A comparison of minimum direct gap, formation energy and lattice parameter a across crystals of space group P4mm

Here we consider 11 crystals of space group P4mm and report their minimum direct gap, formation energy and lattice parameter a, which were calculated at the vdW-DF-C09 level with SIESTA 5.4.2.

```
crystal,minimum direct gap (eV),formation energy (eV/atom),a (Å)
MgTiO3,3.166,-3.0188,3.69
ZrHfPb2O6,2.338,-2.7796,5.84
HfTiPb2O6,1.906,-2.7151,4.02
ZrSnPb2O6,2.434,-2.1549,5.83
TiSnPb2O6,2.186,-2.0758,4.00
MgSnO2,1.745,-1.9729,3.88
MgSn5O6,1.496,-1.6658,3.89
ZnSn5O6,1.134,-1.4663,3.87
CdSn5O6,0.899,-1.3964,3.91
MgTiS3,0.887,-1.2333,4.68
MgTiSe3,0.532,-0.8314,4.98
```

Of all entries, MgTiO3 shows the largest minimum direct gap and MgTiSe3 the smallest. A larger minimum direct gap generally goes along with a lower formation energy in this set. Among the departures from this tendency is ZrSnPb2O6. Its minimum direct gap of 2.434 eV exceeds the 2.338 eV of ZrHfPb2O6, whereas its formation energy (-2.1549 eV/atom) is higher than the -2.7796 eV/atom found for ZrHfPb2O6. If we separate the 4 crystals that contain lead from the rest, their mean minimum direct gap is 2.216 eV, against 1.408 eV for the others.